**Table of density and lattice parameter c for crystals of space group I-42m that contain phosphorus**

This entry gives the calculated density and lattice parameter c for 8 crystals of space group I-42m that contain phosphorus, obtained with PBE+D3(BJ) in CP2K.

| crystal | density (g/cm³) | c (Å) |
|---|---|---|
| Li3PSe4 | 3.48 | 10.09 |
| Ga4SbPN2 | 5.49 | 10.39 |
| Al4As3P | 3.41 | 11.23 |
| Ga4Bi2SbP | 6.29 | 12.18 |
| In4SbP3 | 5.01 | 12.11 |
| In4As3P | 5.30 | 12.15 |
| Li3PS4 | 2.01 | 9.80 |
| Ga4As3P | 4.96 | 11.27 |

As a rule, the lattice parameter c is larger where the density is higher, with some exceptions. Against the trend, the lattice parameter c of Ga4SbPN2 is smaller than that of In4SbP3, 10.39 Å against 12.11 Å, although its density is higher, 5.49 g/cm³ against 5.01 g/cm³.